For 13 crystals that contain tantalum, the table gives the minimum direct gap and volume per atom as calculated with PBE in VASP 6.6.1.

<table>
<tr><th>crystal</th><th>structure</th><th>minimum direct gap (eV)</th><th>volume per atom (Å³)</th></tr>
<tr><td>Rb3TaSe4</td><td>I-42m</td><td>2.339</td><td>47.0</td></tr>
<tr><td>K6TaNbSe16</td><td>C2</td><td>0.723</td><td>31.8</td></tr>
<tr><td>TaCu3Se2S2</td><td>Cmm2</td><td>2.151</td><td>22.5</td></tr>
<tr><td>KScTaBiO6</td><td>P4mm</td><td>2.084</td><td>16.2</td></tr>
<tr><td>Y2TaNbO8</td><td>C222</td><td>2.148</td><td>15.0</td></tr>
<tr><td>TaHO2</td><td>P4/mmm</td><td>1.523</td><td>14.4</td></tr>
<tr><td>TaAsO4</td><td>Pnna</td><td>2.806</td><td>13.8</td></tr>
<tr><td>TaNbH2O6</td><td>C2/c</td><td>3.795</td><td>13.0</td></tr>
<tr><td>NaTa2HO6</td><td>R3</td><td>3.744</td><td>12.9</td></tr>
<tr><td>NaLiTa2O6</td><td>Pmm2</td><td>2.329</td><td>12.7</td></tr>
<tr><td>TaAlO4</td><td>P2/c</td><td>3.853</td><td>10.3</td></tr>
<tr><td>TaAlO4</td><td>P-4m2</td><td>2.985</td><td>10.1</td></tr>
<tr><td>ScTaSi2O8</td><td>I-4</td><td>3.578</td><td>9.6</td></tr>
</table>

Crystals with a larger volume per atom tend to have a smaller minimum direct gap, although the trend is not strict. Compared with TaHO2, Rb3TaSe4 has a larger volume per atom (47.0 Å³ against 14.4 Å³) but a larger minimum direct gap (2.339 eV against 1.523 eV), contrary to the trend.

Another exception involves TaNbH2O6 and TaAlO4 (P-4m2). The volume per atom of TaNbH2O6 is larger, at 13.0 Å³ compared with 10.1 Å³, but its minimum direct gap of 3.795 eV is larger than the 2.985 eV of TaAlO4 (P-4m2). The minimum direct gap separates NaTa2HO6 (3.744 eV) clearly from NaLiTa2O6 (2.329 eV), even though their values of volume per atom are nearly equal at 12.9 Å³ and 12.7 Å³.

Volumes from PBE usually exceed measured values slightly, so the resulting densities are slightly too low.